This table lists the mean nearest-neighbour distance, elastic constant C44 and elastic constant C33 of 13 crystals of space group P6/mmm. All values were calculated with PBEsol in VASP 6.6.1.

| crystal | mean nearest-neighbour distance (Å) | C44 (GPa) | C33 (GPa) |
|---|---|---|---|
| LuYCo6B4 | 2.184 | 146.56 | 337.7 |
| YZn5 | 2.632 | 67.79 | 185.9 |
| Sc3HfB8 | 2.038 | 216.37 | 415.7 |
| Sn | 3.034 | 20.64 | 146.7 |
| LaAl3Pd2 | 2.723 | 59.72 | 215.4 |
| YHg2 | 2.958 | 29.48 | 88.9 |
| CaHg2 | 3.001 | 15.06 | 48.1 |
| ThAl2 | 2.781 | 82.45 | 102.3 |
| LaRu3B2 | 2.326 | 102.73 | 374.2 |
| ThZn2 | 2.778 | 42.02 | 87.6 |
| SrHfCu10 | 2.516 | 45.48 | 213.1 |
| CaSi2 | 2.603 | 45.34 | 81.8 |
| ThNi2 | 2.558 | 20.00 | 146.5 |

The mean nearest-neighbour distance ranges from 2.038 Å for Sc3HfB8 to 3.034 Å for Sn. As a rule, the elastic constant C33 is lower where the mean nearest-neighbour distance is larger. This is a tendency, not a strict law. Sn and CaSi2 are an example where the tendency fails: the mean nearest-neighbour distance of Sn is larger (3.034 Å against 2.603 Å), and still its elastic constant C33, 146.7 GPa, is higher than the 81.8 GPa found for CaSi2.